### Crystals of space group I-42m that contain arsenic: shear modulus, transverse speed of sound and lattice parameter c

Listed below are 7 crystals of space group I-42m that contain arsenic. For each, the shear modulus, transverse speed of sound and lattice parameter c were obtained by calculation with PET-OMat-S+D3(BJ) in UPET 0.3.1. Calculations of this kind do not establish whether all of these crystals can be made. Some of them exist only on paper.

```json
[
  {"crystal": "B4Sb2AsP", "shear modulus (GPa)": 99.5, "transverse speed of sound (km/s)": 4.28, "c (Å)": 9.88},
  {"crystal": "Al4Sb2AsP", "shear modulus (GPa)": 34.4, "transverse speed of sound (km/s)": 3.02, "c (Å)": 11.74},
  {"crystal": "Ga4Sb2AsP", "shear modulus (GPa)": 35.8, "transverse speed of sound (km/s)": 2.62, "c (Å)": 11.71},
  {"crystal": "Ga2CdSiAs4", "shear modulus (GPa)": 33.7, "transverse speed of sound (km/s)": 2.56, "c (Å)": 11.19},
  {"crystal": "Ga2CdGeAs4", "shear modulus (GPa)": 30.0, "transverse speed of sound (km/s)": 2.36, "c (Å)": 11.38},
  {"crystal": "Ga2CdSnAs4", "shear modulus (GPa)": 25.1, "transverse speed of sound (km/s)": 2.15, "c (Å)": 11.79},
  {"crystal": "Ga2CdPbAs4", "shear modulus (GPa)": 24.4, "transverse speed of sound (km/s)": 2.01, "c (Å)": 12.05}
]
```

A higher shear modulus goes, as a rule, with a smaller lattice parameter c. The tendency does not hold for Al4Sb2AsP and Ga2CdGeAs4. With a shear modulus of 34.4 GPa, Al4Sb2AsP exceeds Ga2CdGeAs4 (30.0 GPa), but the lattice parameter c of Al4Sb2AsP, 11.74 Å, is larger than that of Ga2CdGeAs4, 11.38 Å. The series B4Sb2AsP 9.88 Å, Al4Sb2AsP 11.74 Å, Ga4Sb2AsP 11.71 Å differs in one element only, taken from successive periods of the same group. The lattice parameter c is not monotonic along it. Of all crystals listed, Ga2CdPbAs4 has the largest lattice parameter c (12.05 Å) and B4Sb2AsP the smallest (9.88 Å).